Films with (10-10) faces and their minimum direct gap, electron affinity and ionisation energy

The table lists the minimum direct gap, electron affinity and ionisation energy of 8 films with (10-10) faces, calculated with HSE06@PBE in GPAW 26.7.0. Prior to these calculations, all structures were relaxed with PBE.

```
crystal,crystal structure,film,minimum direct gap (eV),electron affinity (eV),ionisation energy (eV)
GaIn5P6(10-10),P31m,6.2 Å,2.0,4.003,5.81
Li3Al2GaO6(10-10),P31m,13.9 Å,3.5,3.722,7.19
SiO2(10-10),R32,9.3 Å,5.6,3.659,9.30
MgS(10-10),P6_3mc,7.0 Å,3.9,3.593,7.37
AlAs(10-10),wurtzite,14.0 Å,2.3,3.558,5.72
InP(10-10),wurtzite,3.6 Å,2.3,3.408,5.74
MgZnSe2(10-10),P6_3mc,3.6 Å,3.4,3.242,6.65
MgO(10-10),wurtzite,11.5 Å,4.5,2.372,6.76
```

The largest electron affinity in the table belongs to GaIn5P6(10-10) (4.003 eV), the smallest electron affinity to MgO(10-10) (2.372 eV). Electron affinity and ionisation energy do not appear to be related in any clear way here.